Computed ionisation energy, electron affinity and minimum direct gap of films with (001) faces that contain silicon

This log entry collects the ionisation energy, electron affinity and minimum direct gap of 8 films with (001) faces that contain silicon, calculated at the SCAN level in VASP. The geometries used here come from an earlier relaxation with PBE.

```
crystal         crystal structure                    film  ionisation energy (eV)  electron affinity (eV)  minimum direct gap (eV)
SiO2(001)                P4_12_12                   7.1 Å                   8.490                   4.556                     3.95
Si5Te2O8(001)                   –  9 Å, Te at the surface                   5.901                   4.054                     1.94
Si5Se2O8(001)                   –  9 Å, Se at the surface                   6.759                   3.971                     2.84
Si2Ge3O10(001)                  –  7 Å, Si at the surface                   7.979                   7.000                     1.05
Si5S2O8(001)                    –   9 Å, S at the surface                   7.384                   4.123                     3.30
SiGe(001)                    Pmma        22.4 Å, H-capped                   4.728                   3.814                     0.91
SiGeO4(001)                P2_1/c                   9.4 Å                   7.551                   4.398                     3.15
Si(001)                   diamond        12.3 Å, H-capped                   5.220                   3.832                     1.39
```

There is a general tendency for a higher ionisation energy to come with a larger electron affinity. Compared with Si2Ge3O10(001), SiO2(001) has a higher ionisation energy, 8.490 eV against 7.979 eV, and nevertheless a smaller electron affinity, 4.556 eV against 7.000 eV. Si2Ge3O10(001) has the largest electron affinity of the set, 7.000 eV, while the smallest electron affinity is that of SiGe(001), 3.814 eV. Those that contain germanium, 3 in number, average an electron affinity of 5.071 eV. For the other crystals the mean is 4.107 eV.